For 11 crystals that contain arsenic, the density and volume per atom were calculated with PBE in the unnamed plane-wave code, and the table gathers the results. No calculation is behind the mean atomic mass. The formula of each crystal determines it.

\begin{tabular}{lrrr}
\hline
crystal & density (g/cm³) & volume per atom (Å³) & mean atomic mass (u) \\
\hline
AuAs3 (Cu3Au type) & 9.1 & 19.3 & 105 \\
BiAs (wurtzite) & 6.6 & 35.6 & 142 \\
GaIn3As4 (P-43m) & 5.3 & 28.1 & 89 \\
Ga2InAs3 (Cmc2\_1) & 5.2 & 25.5 & 80 \\
Ga3SbAs2 (I-4m2) & 5.2 & 25.7 & 80 \\
AlIn3As4 (I-42m) & 5.0 & 27.9 & 84 \\
AlIn2As3 (Cc) & 4.9 & 27.3 & 80 \\
As2I3 (P-3m1) & 4.9 & 36.3 & 106 \\
YTiGeAs3 (Cmmm) & 4.7 & 25.3 & 72 \\
Al5InAs6 (P31m) & 4.0 & 24.4 & 58 \\
Ga3InAs2 (P4/mmm) & 3.8 & 34.1 & 79 \\
\hline
\end{tabular}

The highest density in the table belongs to AuAs3, at 9.1 g/cm³, and the lowest density to Ga3InAs2, at 3.8 g/cm³. Where the density is higher, the mean atomic mass is usually higher too.

Ga2InAs3 and As2I3 do not fit the pattern. The density of Ga2InAs3, 5.2 g/cm³, is higher than that of As2I3, 4.9 g/cm³, but its mean atomic mass is lower: 80 u versus 106 u. As2I3 is the less dense of the two even though its atoms are heavier. The reason is that they take up more room, 36.3 Å³ per atom against 25.5 Å³ for Ga2InAs3. Density is mean atomic mass divided by volume per atom, so the larger volume outweighs the greater mass. Averaged over the 6 crystals that contain indium, the density comes to 4.7 g/cm³. For the others it is 6.1 g/cm³. Volumes calculated with PBE tend to be slightly larger than measured ones, which makes the densities slightly too low.